Below are density, Debye temperature and bulk modulus of 10 crystals of space group Pnma. The values come from MACE-MPA-0+D3(BJ) calculations run in MACE.

| crystal | density (g/cm³) | elastic Debye temperature (K) | bulk modulus (GPa) |
|---|---|---|---|
| MgGeO3 | 5.163 | 753.81 | 197 |
| Al2GeO5 | 3.844 | 668.90 | 149 |
| Li3NO4 | 2.235 | 646.14 | 66 |
| Al2SnO5 | 4.428 | 531.84 | 123 |
| Y3NbO7 | 5.305 | 505.42 | 133 |
| ScTa3O9 | 8.306 | 437.03 | 92 |
| Lu3NbO7 | 8.690 | 418.37 | 148 |
| Y2Se2O | 5.449 | 283.01 | 67 |
| Zn2BrN | 5.163 | 253.56 | 56 |
| LaLuSe3 | 6.922 | 224.28 | 61 |

In most pairs of crystals, the one with the higher bulk modulus also has the higher Debye temperature. An exception: Lu3NbO7 has a higher bulk modulus than Li3NO4 (148 GPa, 66 GPa), while its Debye temperature of 418.37 K is lower than the 646.14 K of Li3NO4.

The bulk modulus of Li3NO4 and Y2Se2O is almost equal, 66 GPa and 67 GPa. Their Debye temperature differs clearly: 646.14 K against 283.01 K. Bulk modulus ranges from 56 GPa for Zn2BrN to 197 GPa for MgGeO3.